Listed here are 16 point defects in crystals that contain fluorine with their maximum atomic spin moment and maximum gap near the Fermi level, each obtained from a PBE calculation in Quantum ESPRESSO.

| crystal | crystal structure | defect | max. spin moment of an atom (μB) | max. gap near the Fermi level (eV) |
|---|---|---|---|---|
| KBiF6 | Ia-3 | Bi vacancy, cell of 31 atoms | 0.79 | 0.8 |
| CaClF | P6_3/mmc | F vacancy, cell of 23 atoms | 0.05 | 4.3 |
| MgZnF4 | Cmmm | F vacancy (next to 2 Mg and 1 Zn), −2% biaxial strain in the (001) plane, cell of 23 atoms | 0.12 | 3.0 |
| Pb2BrClF2 | P4mm | O-doped, cell of 24 atoms | 0.39 | 2.8 |
| Ca2NF | R-3m | Ca vacancy, cell of 27 atoms | 0.45 | 1.9 |
| SrClF | P4/nmm | K-doped, cell of 24 atoms | 0.13 | 6.0 |
| AlTlF4 | I4/mcm | Ge-doped, cell of 24 atoms | 0.23 | 2.5 |
| YAgF4 | R-3m | F vacancy (1-fold site), cell of 23 atoms | 0.06 | 2.0 |
| YF3 | Pnma | 12.5% Ti | 0.72 | 4.2 |
| Cs2NaYF6 | Fm-3m | 8.33% S | 0.67 | 3.8 |
| KAuF4 | I4/mcm | F vacancy, cell of 23 atoms | 0.37 | 1.9 |
| MnCoF4 | Cmm2 | Mn-on-Co antisite, cell of 24 atoms | 4.16 | 0.8 |
| CrF3 | R-3c | Cr vacancy, cell of 31 atoms | 2.22 | 0.6 |
| CsCdF3 | R-3m | 14.3% Au, +3% biaxial strain in the (111) plane | 0.53 | 1.1 |
| LiF | rock salt | Li vacancy, cell of 31 atoms | 0.08 | 8.9 |
| CoNiF4 | Cmmm | Co-on-Ni antisite, cell of 24 atoms | 2.52 | 0.5 |

At 8.9 eV, the maximum gap near the Fermi level of the Li vacancy in LiF is the largest in the set, while the Co-on-Ni antisite in CoNiF4 comes lowest with 0.5 eV. In general, the maximum atomic spin moment is smaller where the maximum gap near the Fermi level is larger, with some exceptions.

For YF3 with 12.5% Ti and the F vacancy in YAgF4, things go the other way: YF3 with 12.5% Ti leads in maximum gap near the Fermi level with 4.2 eV against 2.0 eV, but its maximum atomic spin moment is larger, at 0.72 μB compared with 0.06 μB. Cs2NaYF6 with 8.33% S and the F vacancy in KAuF4 also go against the tendency. Although the maximum gap near the Fermi level of Cs2NaYF6 with 8.33% S is larger (3.8 eV against 1.9 eV), its maximum atomic spin moment of 0.67 μB is larger than the 0.37 μB found for the F vacancy in KAuF4.